### Point defects in crystals that contain oxygen: calculated substitution energy and distance to the site's neighbours

For 20 point defects in crystals that contain oxygen we calculated the substitution energy and distance to the site's neighbours with PBEsol, using VASP. The results are collected in the table below.

```
crystal,crystal structure,defect,substitution energy (eV),mean distance to neighbours (Å)
HfSiO4,I4_1/amd,"Sn-doped, cell of 36 atoms",6.7,2.19
BaTiO3,R3m,"Fe-doped, −3% biaxial strain in the (0001) plane, cell of 35 atoms",6.3,1.92
MgTiB2O6,R-3,"Sb-doped, cell of 40 atoms",6.1,2.00
TiO2,Pnma,"N-doped, cell of 24 atoms",5.3,1.88
LaNbO4,C2/c,"Ba-doped, cell of 24 atoms",4.4,2.64
ZrHf2SnO8,Pmmm,"Nb-doped, cell of 24 atoms",3.4,2.04
OsO2,P4_2/mnm,"P-doped, cell of 24 atoms",3.3,2.13
HfSi2SnO8,I-4m2,"Al-doped, cell of 36 atoms",2.5,1.74
LuScTa2O8,P2,"Zr-doped, cell of 24 atoms",1.3,2.10
NaSn2BiO6,R3,"Ga-doped, cell of 30 atoms",1.1,2.04
Ba2HfTiO6,Fm-3m,"Zr-doped, cell of 40 atoms",0.4,2.10
NbO,Pm-3m,"Ta-doped, cell of 24 atoms",0.1,2.09
Na6S5O,P3,"Li-doped, cell of 36 atoms",-0.2,1.92
SrO,rock salt,"Ca-doped, cell of 32 atoms",-0.3,2.49
NbCuO3,R-3c,"Ti-doped, cell of 40 atoms",-0.3,1.98
RbTlO,P4/nmm,"Cl-doped, cell of 24 atoms",-0.5,2.71
Na3AgO,Pm-3m,"Hg-doped, cell of 35 atoms",-0.7,3.33
ZnCoO2,R-3m,"Cr-doped, cell of 28 atoms",-2.1,2.02
SiGe3O8,R-3,"Al-doped, cell of 24 atoms",-2.2,1.94
SiGe2SnO8,C2/m,"Al-doped, cell of 48 atoms",-2.5,1.91
```

Comparing the distance to the site's neighbours column with the substitution energy column, we find no clear pattern between the two. The 4 crystals that contain titanium have a mean substitution energy of 4.5 eV. The others average 0.9 eV.

The highest substitution energy in the table belongs to Sn-doped HfSiO4, and the lowest substitution energy belongs to Al-doped SiGe2SnO8. N-doped TiO2 and Al-doped SiGe2SnO8 are close in distance to the site's neighbours, at 1.88 Å and 1.91 Å, while their substitution energy differs noticeably: 5.3 eV for N-doped TiO2, -2.5 eV for Al-doped SiGe2SnO8. The defect energies are for neutral defects, with atoms exchanged against the pure elements.